Calculations with PET-MAD-S 1.6 in UPET provided the mean nearest-neighbour distance and density of the 12 crystals that contain selenium in the table. Values of the mean atomic mass were obtained from the formula, not from the calculations.

```
crystal          structure  mean nearest-neighbour distance (Å)  mean atomic mass (u)  density (g/cm³)
Zn2SeS                  Cm                               2.3671                    60             4.74
Ge4Se3S               Pmmm                               2.7755                    70             5.33
ZnSe                P6_422                               2.4946                    72             5.81
CoSe2                 Pa-3                               2.4078                    72             7.33
Sc4Te2Se              R-3m                               2.8428                    73             4.97
Zn4TeSe3              Amm2                               2.4788                    78             5.38
Cd2Cu4Si2Te3Se5         Cm                               2.4477                    82             5.48
SnAs2Se4             I-4m2                               2.6833                    83             5.68
Na2AgAuTeSe           Pmm2                               2.8824                    93             6.50
PtGe3TeSe3          P4/mmm                               2.7592                    97             7.48
Pb5Se2S3              Imm2                               2.9308                   129             7.64
Pb6TeSe2S3          P4/mmm                               3.0374                   135             7.70
```

A larger mean nearest-neighbour distance is mostly accompanied by a higher mean atomic mass in this table. Compared with Cd2Cu4Si2Te3Se5, Ge4Se3S has a larger mean nearest-neighbour distance (2.7755 Å against 2.4477 Å) and nevertheless a lower mean atomic mass (70 u against 82 u). A further exception is Sc4Te2Se: its mean nearest-neighbour distance of 2.8428 Å is larger than that of SnAs2Se4 (2.6833 Å), yet its mean atomic mass of 73 u is lower than that of SnAs2Se4 (83 u). The mean nearest-neighbour distance ranges from 2.3671 Å for Zn2SeS to 3.0374 Å for Pb6TeSe2S3.